## A comparison of density and mean nearest-neighbour distance for crystals of space group R-3m

Using PBE in GPAW 26.7.0, the density and mean nearest-neighbour distance were calculated for 10 crystals of space group R-3m, and these values make up the table below. It should be said that the mean atomic mass does not come from the calculations but simply from the formula of each crystal.

```
crystal   density (g/cm³)  mean atomic mass (u)  mean nearest-neighbour distance (Å)
NaScO2                3.5                    25                               2.2206
CaNiO2                4.8                    33                               2.2106
SrMgCl4               2.8                    42                               2.7102
Zr2PN                 6.2                    57                               2.4032
BaPbF6                5.8                    57                               2.1873
NaIn                  4.1                    69                               3.3698
RbBiS2                5.1                    90                               2.9958
SrAg4As2              7.4                    96                               2.7845
AgBiSe2               7.8                   119                               2.9091
IrRu                 17.3                   147                               2.7104
```

The density and the mean atomic mass appear to be linked, since a higher density generally comes with a higher mean atomic mass in this set. When Zr2PN and RbBiS2 are compared, the tendency is reversed: Zr2PN has the higher density, 6.2 g/cm³ against 5.1 g/cm³, yet its mean atomic mass is lower, 57 u against 90 u. The reason RbBiS2 is less dense than Zr2PN, despite its heavier atoms, lies entirely in the space they occupy. The volume per atom of RbBiS2 is 29.5 Å³, compared with 15.1 Å³ for Zr2PN, and because density equals mean atomic mass divided by volume per atom, this outweighs the difference in mass. Of all the crystals in the table, IrRu has the highest density at 17.3 g/cm³, while SrMgCl4 has the lowest density at 2.8 g/cm³.

Volumes calculated with PBE are usually a little larger than measured ones, which makes the densities slightly too low.